The calculated volume per atom, minimum optical phonon frequency, net spin moment per atom and maximum zone-centre phonon frequency without LO shift of a set of crystals of space group Fm-3m

Using PBEsol in GPAW 26.7.0, we calculated the volume per atom, minimum optical phonon frequency, net spin moment per atom and maximum zone-centre phonon frequency without LO shift of 8 crystals of space group Fm-3m, and the results are collected in the table below.

| crystal | volume per atom (Å³) | min. optical phonon at Γ (cm⁻¹) | net moment per atom (μB) | max. phonon at Γ, no LO shift (cm⁻¹) |
|---|---|---|---|---|
| Fe3Si | 10.723 | 265 | 1.2 | 349.4 |
| GaFe3 | 11.558 | 214 | 1.5 | 286.2 |
| NbFe3 | 12.403 | 234 | 1.3 | 249.5 |
| Fe3Sn | 13.022 | 182 | 1.5 | 256.4 |
| Fe3Pb | 13.805 | 155 | 1.7 | 227.6 |
| Cs2NaFeF6 | 16.464 | 77 | 0.5 | 482.6 |
| CaMnF6 | 16.580 | -42 | 0.4 | 641.7 |
| Rb2VF6 | 17.114 | -325 | 0.1 | 580.5 |

Of all the crystals here, Fe3Pb has the largest net spin moment per atom, at 1.7 μB, and Rb2VF6 the smallest net spin moment per atom, at 0.1 μB. The maximum zone-centre phonon frequency without LO shift and the net spin moment per atom pull in opposite directions for most of these crystals, a higher maximum zone-centre phonon frequency without LO shift generally coming with a smaller net spin moment per atom. One pair that breaks the pattern is GaFe3 and NbFe3. Although GaFe3 has a higher maximum zone-centre phonon frequency without LO shift (286.2 cm⁻¹, compared with 249.5 cm⁻¹ for NbFe3), its net spin moment per atom is larger (1.5 μB, compared with 1.3 μB). Those 3 crystals that contain fluorine come out at 0.3 μB for the mean net spin moment per atom, and the remaining crystals at 1.4 μB. Readers scanning the phonon frequencies will find that imaginary values appear as negative numbers. A single one is enough to show that the structure cannot remain stable in this form.